Shear modulus, lattice parameter a, Debye temperature and Poisson's ratio of crystals with the rock-salt structure

For 7 crystals with the rock-salt structure, the shear modulus, lattice parameter a, Debye temperature and Poisson's ratio were calculated with PET-MAD-S 1.6+D3(BJ). The program used was UPET. The table below shows the results.

```
crystal  shear modulus (GPa)  a (Å)  elastic Debye temperature (K)  Poisson's ratio
SrTe                   23.05   6.65                          216.1             0.24
SrO                    61.14   5.14                          445.9             0.23
SrS                    36.13   6.02                          344.8             0.23
CaS                    42.71   5.67                          468.5             0.22
MgS                    58.33   5.18                          591.7             0.22
CaSe                   35.68   5.90                          340.0             0.22
SrSe                   31.59   6.23                          277.9             0.22
```

When the crystals are compared by lattice parameter a, those with a larger lattice parameter a mostly have a lower shear modulus. The tendency does not hold for SrS and CaSe. For SrS, the lattice parameter a is 6.02 Å and the shear modulus is 36.13 GPa. For CaSe, they are 5.90 Å and 35.68 GPa. So SrS has the larger lattice parameter a but the higher shear modulus. Consider the series SrO 5.14 Å, SrS 6.02 Å, SrSe 6.23 Å, SrTe 6.65 Å. One element is replaced by the next one down the same group, and each time the lattice parameter a increases.